Calculated maximum atomic spin moment, distance to the site's neighbours and maximum gap near the Fermi level for germanium-doped crystals

For 6 germanium-doped crystals I computed the maximum atomic spin moment, distance to the site's neighbours and maximum gap near the Fermi level with PBEsol in GPAW, and the results are collected in the table below.

| crystal | crystal structure | defect | max. spin moment of an atom (μB) | mean distance to neighbours (Å) | max. gap near the Fermi level (eV) |
|---|---|---|---|---|---|
| CdAs2O6 | P-31m | Ge-doped, cell of 27 atoms | 0.0 | 1.8982 | 2.100 |
| P | – | Ge-doped, sheet, cell of 32 atoms | 0.1 | 2.3345 | 0.895 |
| K3Ag3As2 | R-3m | Ge-doped, cell of 32 atoms | 0.1 | 2.5527 | 0.691 |
| AlF3 | Cmcm | Ge-doped, cell of 24 atoms | 0.3 | 1.9687 | 3.678 |
| AsI3 | – | Ge-doped, sheet, cell of 32 atoms | 0.1 | 2.8501 | 1.724 |
| AlBN2 | Pmc2_1 | Ge-doped, cell of 32 atoms | 0.1 | 1.9544 | 1.929 |

On the whole, a larger distance to the site's neighbours goes along with a smaller maximum gap near the Fermi level in this set. One pair that goes against the trend is Ge-doped AlF3 and Ge-doped CdAs2O6. The distance to the site's neighbours is 1.9687 Å for Ge-doped AlF3 and 1.8982 Å for Ge-doped CdAs2O6, while the maximum gap near the Fermi level is 3.678 eV and 2.100 eV, so the maximum gap near the Fermi level of Ge-doped AlF3 is larger despite its larger distance to the site's neighbours.